Below are the transverse speed of sound, density and elastic constant C13 of 6 crystals of space group I4/mmm that contain nitrogen. They were calculated with Quantum ESPRESSO 7.5, using PBE.

```
crystal	transverse speed of sound (km/s)	density (g/cm³)	C13 (GPa)
Sc2GaN3	5.15	5.1	131.22
YSc2InN4	4.47	5.7	115.45
Sc2AlN3	6.13	4.1	126.96
Sc4AlN5	6.10	4.2	116.53
YSc2N3	5.31	4.8	92.24
Sc2InN3	4.64	5.7	117.19
```

For Sc2AlN3 4.1 g/cm³, Sc2GaN3 5.1 g/cm³, Sc2InN3 5.7 g/cm³, in which one element moved down its group, the density went up at every step. Crystals with a higher density mostly had a lower transverse speed of sound.